The table below covers 14 crystals that contain scandium and gives the basal-plane Drude plasma energy and basal-plane phonon-limited resistivity at 300 K of each. r2SCAN calculations in the unnamed plane-wave code supply every value.

```
crystal          basal-plane Drude plasma energy (eV)  basal-plane phonon-limited resistivity at 300 K (μΩ cm)
Sc2O (I4_1/amd)                                   2.3                                                     63.9
Sc2AsSe (R-3m)                                    4.8                                                     18.0
ScAu2 (I4/mmm)                                    4.8                                                      9.6
Sc2TeSe (R-3m)                                    3.4                                                     55.5
Sc2AsO (R-3m)                                     3.9                                                    103.8
ScB2 (P6/mmm)                                     5.7                                                      8.5
Sc2PSe (R-3m)                                     4.8                                                     15.3
ScTiSi (P4/nmm)                                   3.0                                                     35.1
ScHfSn (P4/nmm)                                   3.2                                                     29.6
Sc2GeSe (R-3m)                                    2.5                                                     24.4
Sc2SeS (R-3m)                                     4.3                                                     38.0
Sc2AsTe (R-3m)                                    4.2                                                     19.9
ScHf5 (P-62m)                                     3.5                                                     36.9
Sc2N (I4_1/amd)                                   2.2                                                    111.3
```

Sc2N shows the lowest basal-plane Drude plasma energy (2.2 eV), while ScB2 shows the highest (5.7 eV). A higher basal-plane Drude plasma energy generally goes with a lower basal-plane phonon-limited resistivity at 300 K in this table. Sc2AsO and Sc2GeSe run against this tendency: Sc2AsO has the higher basal-plane Drude plasma energy (3.9 eV against 2.5 eV), yet its basal-plane phonon-limited resistivity at 300 K is higher (103.8 μΩ cm against 24.4 μΩ cm). One more exception comes from Sc2SeS and ScHfSn. Although Sc2SeS has the higher basal-plane Drude plasma energy, 4.3 eV compared with 3.2 eV, its basal-plane phonon-limited resistivity at 300 K of 38.0 μΩ cm is higher than the 29.6 μΩ cm of ScHfSn.